### Calculated transverse speed of sound and minimum optical phonon frequency of crystals that contain tin

Listed are 8 crystals that contain tin and their transverse speed of sound and minimum optical phonon frequency. The calculations used PET-OMAD-S and were carried out in UPET.

| crystal | transverse speed of sound (km/s) | min. optical phonon at Γ (cm⁻¹) |
|---|---|---|
| Ge5Sn7 (P3m1) | 1.9 | 20.48 |
| Ge9Sn (R3m) | 2.5 | 34.46 |
| GeSn2S3 (P-3m1) | 2.4 | −45.68 |
| SnPbC2 (P-4m2) | 2.8 | 103.85 |
| Si9Sn (R3m) | 3.7 | 44.12 |
| Sn3P4 (P6_3/m) | 1.9 | −107.02 |
| Hf2Sn2TeS7 (Cm) | 2.0 | 38.45 |
| ZnSn4Te5 (I4/mmm) | 1.8 | −74.41 |

SnPbC2 has the highest minimum optical phonon frequency in the table, 103.85 cm⁻¹. The lowest minimum optical phonon frequency belongs to Sn3P4, at −107.02 cm⁻¹. The minimum optical phonon frequency mostly follows the transverse speed of sound. A higher transverse speed of sound usually comes with a higher minimum optical phonon frequency. Compare Ge9Sn with Hf2Sn2TeS7. With 2.5 km/s against 2.0 km/s, Ge9Sn has the higher transverse speed of sound. Its minimum optical phonon frequency, however, is lower, at 34.46 cm⁻¹ against 38.45 cm⁻¹. In the phonon table, imaginary frequencies are given as negative numbers. A structure with such a frequency is not stable in this form.